Calculated density and formation energy for crystals of space group P6_3mc that contain germanium

MACE-MPA-0 calculations in MACE gave the density and formation energy listed here for 9 crystals of space group P6_3mc that contain germanium. The mean atomic mass came from the formula, not from the calculations.

```
crystal  density (g/cm³)  mean atomic mass (u)  formation energy (eV/atom)
LuAuGe            12.156                   148                     −0.7904
DyAuGe            11.315                   144                     −0.8387
LuPdGe            10.226                   118                     −0.9579
ScAuGe             9.232                   105                     −0.7329
Ge3C               5.640                    57                      0.4611
LiZnGe             4.799                    48                     −0.2072
LiGaGe             4.691                    50                     −0.2548
CaGe2              4.327                    62                     −0.4764
SiGe6O8            4.070                    39                     −1.6335
```

At the top of the range in density stood LuAuGe with 12.156 g/cm³, and at the bottom SiGe6O8 with 4.070 g/cm³. In most pairs of crystals, the one with the higher mean atomic mass also had the higher density. Against this tendency, CaGe2 had a higher mean atomic mass than LiZnGe (62 u and 48 u) but a lower density (4.327 g/cm³ and 4.799 g/cm³). Although the atoms of CaGe2 were heavier on average than those of LiZnGe, CaGe2 was the less dense of the two, because its atoms took up more room (23.709 Å³ per atom against 16.719 Å³). Since density is the mean atomic mass divided by the volume per atom, this accounts for the difference. Of the crystals listed, 3 contain gold. Their mean density was 10.901 g/cm³, that of the others 5.626 g/cm³.